Scope: 9 crystals with the rock-salt structure. Quantities: lattice parameter a, density, density of states near the Fermi level and transverse speed of sound. All were calculated with PBE in GPAW.

| crystal | a (Å) | density (g/cm³) | DOS within 0.2 eV of the Fermi level (states/eV per atom) | transverse speed of sound (km/s) |
|---|---|---|---|---|
| VN | 4.13 | 6.125 | 0.9 | 5.111 |
| ScSe | 5.47 | 5.033 | 0.6 | 2.809 |
| LaSe | 6.10 | 6.361 | 0.6 | 2.252 |
| WC | 4.38 | 15.488 | 0.5 | 3.310 |
| YSe | 5.76 | 5.824 | 0.5 | 2.295 |
| ZnTe | 5.76 | 6.712 | 0.5 | 1.751 |
| CdTe | 6.11 | 6.996 | 0.4 | 1.641 |
| YSb | 6.19 | 5.889 | 0.1 | 2.444 |
| LaSb | 6.54 | 6.178 | 0.1 | 2.183 |

Crystals with a higher transverse speed of sound mostly have a smaller lattice parameter a. YSb and ZnTe do not fit. With 2.444 km/s against 1.751 km/s, YSb has the higher transverse speed of sound. Its lattice parameter a, 6.19 Å, is nonetheless larger than that of ZnTe, 5.76 Å. The same kind of exception occurs for LaSb and CdTe. LaSb has the higher transverse speed of sound, 2.183 km/s compared with 1.641 km/s. Its lattice parameter a, however, is larger, 6.54 Å compared with 6.11 Å. VN has the highest transverse speed of sound in the table, at 5.111 km/s. CdTe has the lowest, at 1.641 km/s. The transverse speed of sound decreases step by step down the group: ScSe 2.809 km/s, YSe 2.295 km/s, LaSe 2.252 km/s.